Data on maximum zone-centre phonon frequency without LO shift and density of states near the Fermi level for crystals with the rock-salt structure

Values of maximum zone-centre phonon frequency without LO shift and density of states near the Fermi level are given for 10 crystals with the rock-salt structure. All were calculated with WC in GPAW.

```
crystal  max. phonon at Γ, no LO shift (cm⁻¹)  DOS within 0.2 eV of the Fermi level (states/eV per atom)
CoH                                       732                                                      0.625
NbC                                       536                                                      0.362
CdO                                       257                                                      0.240
InN                                       274                                                      0.021
YSe                                       213                                                      0.493
SnAs                                       94                                                      0.320
TaC                                       555                                                      0.317
HfN                                       507                                                      0.305
LaTe                                      156                                                      0.684
HfC                                       451                                                      0.143
```

No clear relation between density of states near the Fermi level and maximum zone-centre phonon frequency without LO shift is seen in this table. SnAs and TaC have nearly the same density of states near the Fermi level (0.320 states/eV per atom and 0.317 states/eV per atom), but their maximum zone-centre phonon frequency without LO shift differs clearly: 94 cm⁻¹ and 555 cm⁻¹.